**Formation energy, density and volume per atom of crystals of space group C2/m**

Here are 11 crystals of space group C2/m, each with its formation energy, density and volume per atom. The numbers come from calculations with WC, run in SIESTA.

<table>
<tr><th>crystal</th><th>formation energy (eV/atom)</th><th>density (g/cm³)</th><th>volume per atom (Å³)</th></tr>
<tr><td>Cr6C5</td><td>-0.087</td><td>6.21</td><td>9.0</td></tr>
<tr><td>Mn3Zn2O8</td><td>-1.867</td><td>5.36</td><td>10.1</td></tr>
<tr><td>Ti3VO8</td><td>-3.108</td><td>4.38</td><td>10.2</td></tr>
<tr><td>W6C5</td><td>0.045</td><td>16.09</td><td>10.9</td></tr>
<tr><td>Mn3Cd2O8</td><td>-1.772</td><td>5.95</td><td>11.1</td></tr>
<tr><td>Mo6C5</td><td>-0.049</td><td>8.58</td><td>11.2</td></tr>
<tr><td>SiSn3O8</td><td>-1.916</td><td>6.30</td><td>11.2</td></tr>
<tr><td>Mn3Hg2O8</td><td>-1.574</td><td>7.75</td><td>11.4</td></tr>
<tr><td>LuGaO3</td><td>-2.685</td><td>8.06</td><td>12.1</td></tr>
<tr><td>Co3Bi2S2</td><td>-0.258</td><td>8.94</td><td>17.5</td></tr>
<tr><td>NbSb2</td><td>-0.274</td><td>8.19</td><td>22.7</td></tr>
</table>

The formation energy spans a range from -3.108 eV/atom for Ti3VO8 to 0.045 eV/atom for W6C5. The density and the formation energy mostly move together. A higher density usually comes with a higher formation energy. Compare LuGaO3 with Cr6C5. The density is 8.06 g/cm³ for LuGaO3 and 6.21 g/cm³ for Cr6C5. The formation energy is -2.685 eV/atom for LuGaO3 and -0.087 eV/atom for Cr6C5. So LuGaO3 has the higher density but the lower formation energy. One more pair runs against the pattern, SiSn3O8 and Mn3Cd2O8. Of the two, SiSn3O8 has the higher density, 6.30 g/cm³ against 5.95 g/cm³. Its formation energy is still lower, at -1.916 eV/atom compared with -1.772 eV/atom for Mn3Cd2O8. Moving one element down its group yields the series Cr6C5 -0.087 eV/atom, Mo6C5 -0.049 eV/atom, W6C5 0.045 eV/atom. The formation energy goes up every time.